In this exercise we look at 10 sheets that contain chlorine. For each one, the electron affinity, band gap and ionisation energy were calculated with HSE06, using VASP 6.6.1. A relaxation with PBE+D3(BJ) provided the crystal structures for these calculations.

\begin{tabular}{lrrrr}
\hline
crystal & form & electron affinity (eV) & band gap (eV) & ionisation energy (eV) \\
\hline
HfTiN2Cl2 & single layer & 4.794 & 2.20 & 6.993 \\
CuTe2Cl & 2 layers & 4.404 & 1.41 & 5.819 \\
Al2Cu2Bi2S3Cl8 & 2 layers & 4.724 & 2.26 & 6.987 \\
YScCl6 & single layer & 3.451 & 5.75 & 9.198 \\
CdCl2 & single layer & 3.561 & 5.39 & 8.947 \\
MgCdCl4 & 2 layers & 3.283 & 5.56 & 8.848 \\
ZrNCl & single layer & 4.399 & 2.94 & 7.338 \\
AlCl3 & single layer & 1.886 & 6.99 & 8.873 \\
LiBiCl4 & single layer & 4.333 & 3.84 & 8.170 \\
CuCl & 3 layers & 3.017 & 3.78 & 6.799 \\
\hline
\end{tabular}

- If we sort by band gap, AlCl3 comes out on top with 6.99 eV and CuTe2Cl ends up last with 1.41 eV.
- In most rows, the ionisation energy is higher when the band gap is larger. This is a tendency rather than a strict rule.
- A departure from this is found for CuCl and HfTiN2Cl2. Although the band gap of CuCl is larger (3.78 eV versus 2.20 eV), its ionisation energy is lower (6.799 eV versus 6.993 eV).